The table lists the maximum zone-centre phonon frequency without LO shift and density of 12 crystals of two elements, calculated with PET-OMAD-S+D3(BJ) in UPET 0.3.1. Unlike the other columns, the mean atomic mass is fixed by the chemical formula.

| crystal | structure | max. phonon at Γ, no LO shift (cm⁻¹) | density (g/cm³) | mean atomic mass (u) |
|---|---|---|---|---|
| OsGe | P2_13 | 311.3 | 15.557 | 131.43 |
| WSe2 | P6_3/mmc | 312.7 | 10.047 | 113.93 |
| InBr | Cmcm | 111.6 | 5.658 | 97.36 |
| CdSe | zinc blende | 176.9 | 5.830 | 95.69 |
| SnSe2 | rutile | 213.7 | 5.803 | 92.22 |
| SiSe2 | P6_222 | 494.8 | 3.421 | 62.01 |
| NbN | I4_1md | 547.6 | 8.516 | 53.46 |
| SbO2 | C2/c | 754.2 | 6.864 | 51.25 |
| GeC | zinc blende | 669.9 | 6.019 | 42.32 |
| GeO2 | P3_221 | 894.7 | 4.429 | 34.88 |
| CaC2 | C2/c | 1871.3 | 2.356 | 21.37 |
| SiC | zinc blende | 797.3 | 3.276 | 20.05 |

The mean atomic mass tends to fall as the maximum zone-centre phonon frequency without LO shift rises. Compare OsGe with InBr: the maximum zone-centre phonon frequency without LO shift is 311.3 cm⁻¹ and 111.6 cm⁻¹, so OsGe has the higher maximum zone-centre phonon frequency without LO shift. The mean atomic mass of OsGe (131.43 u) is nevertheless higher than that of InBr (97.36 u). In the table, CaC2 has the highest maximum zone-centre phonon frequency without LO shift, at 1871.3 cm⁻¹, and InBr has the lowest maximum zone-centre phonon frequency without LO shift, at 111.6 cm⁻¹. Averaged over the 3 crystals that contain carbon, the maximum zone-centre phonon frequency without LO shift is 1112.8 cm⁻¹. Averaged over the others, it is 424.2 cm⁻¹.